We consider 8 crystals of space group R3m that contain nickel. Their net spin moments per atom outside the frozen 4f shells were calculated with VASP 6.6.1 at the PBE level and are listed below. The column with the mean atomic mass requires no calculation, since it is determined by the formula alone.

```
crystal,mean atomic mass (u),"net moment per atom, without frozen 4f (μB)"
Nd2Mn4Ni13,66.9,0.9
SmTbNi17,68.8,0.4
SmTmNi17,69.3,0.4
Pr2MgNi9,69.5,0.1
Pr3MgNi14,70.5,0.2
TbTmGa3Ni14,71.5,0.0
ErZr2NbNi8,76.0,0.0
TbTmCd2Ni8,85.2,0.0
```

A tendency can be seen in the table: a higher mean atomic mass mostly comes with a smaller net spin moment per atom outside the frozen 4f shells. Not every pair follows this pattern. For Pr3MgNi14 the mean atomic mass is 70.5 u and for Pr2MgNi9 it is 69.5 u, so Pr3MgNi14 has the higher mean atomic mass, yet the net spin moment per atom outside the frozen 4f shells of Pr3MgNi14, 0.2 μB, is larger than the 0.1 μB of Pr2MgNi9.